Table of volume per atom, density of states near the Fermi level and density: crystals that contain carbon

PBE calculations in VASP 6.6.1 gave the volume per atom, density of states near the Fermi level and density listed here for 12 crystals that contain carbon.

| crystal | volume per atom (Å³) | DOS within 0.2 eV of the Fermi level (states/eV per atom) | density (g/cm³) |
|---|---|---|---|
| Cd2Fe3Ni3C2 (P4mm) | 11.686 | 0.94 | 8.418 |
| Ti2TaCN2 (P3m1) | 10.549 | 0.64 | 8.309 |
| NbCrC2 (P-6m2) | 9.984 | 0.59 | 7.024 |
| Ti4GaBiC2 (P-6m2) | 14.971 | 0.48 | 6.852 |
| Ta2VC3 (I4/mmm) | 10.650 | 0.41 | 11.665 |
| Ta2MoC3 (I4/mmm) | 10.996 | 0.38 | 12.430 |
| TiTaCN (P4/mmm) | 10.465 | 0.36 | 10.109 |
| Hf2TiCN2 (Imm2) | 11.333 | 0.32 | 10.864 |
| Hf5CN4 (R-3m) | 11.849 | 0.31 | 13.460 |
| Si2Ge3Pb2C (Amm2) | 23.956 | 0.30 | 6.069 |
| HfC2 (P6/mmm) | 9.649 | 0.28 | 11.617 |
| Hf3TiC3N (R3m) | 11.797 | 0.14 | 11.144 |

These data show no clear trend of density with volume per atom. Mean atomic mass (u) over volume per atom (Å³), times 1.6605, gives the density in g/cm³.